# Calculated values of maximum gap near the Fermi level and maximum atomic spin moment for point defects in crystals that contain oxygen

In the table that follows, 8 point defects in crystals that contain oxygen are listed together with their maximum gap near the Fermi level and maximum atomic spin moment. These values were not measured but calculated, with PBEsol in CP2K 2026.2. The atomic positions and cells had been relaxed with r2SCAN before the present calculations were made.

\begin{tabular}{lrrrr}
\hline
crystal & crystal structure & defect & max. gap near the Fermi level (eV) & max. spin moment of an atom (μB) \\
\hline
LuScTa2O8 & P2 & Zr-doped, cell of 24 atoms & 4.1 & 0.144 \\
Zr2HfTiO8 & I-4 & Zr vacancy (4-fold site), cell of 23 atoms & 2.7 & 0.641 \\
ZrHfO4 & Pc & 12.5\% N & 2.7 & 0.760 \\
Y2TaNbO8 & P2 & 6.25\% N & 2.4 & 0.769 \\
HfTiAl4O10 & Amm2 & 10\% N & 2.1 & 0.726 \\
Mg2SiO4 & spinel & Sb-doped, cell of 56 atoms & 1.8 & 0.765 \\
Sr2MnO4 & I4/mmm & Ga-doped, cell of 28 atoms & 0.7 & 2.659 \\
Mn3WO6 & R-3 & Ta-doped, cell of 40 atoms & 0.6 & 4.691 \\
\hline
\end{tabular}

Of all the crystals listed, Zr-doped LuScTa2O8 had the largest maximum gap near the Fermi level and Ta-doped Mn3WO6 the smallest. Where the maximum gap near the Fermi level was larger, the maximum atomic spin moment was mostly smaller. One exception was ZrHfO4 with 12.5% N: its maximum gap near the Fermi level was larger than that of HfTiAl4O10 with 10% N (2.7 eV against 2.1 eV), yet its maximum atomic spin moment, 0.760 μB, was larger than the 0.726 μB of HfTiAl4O10 with 10% N.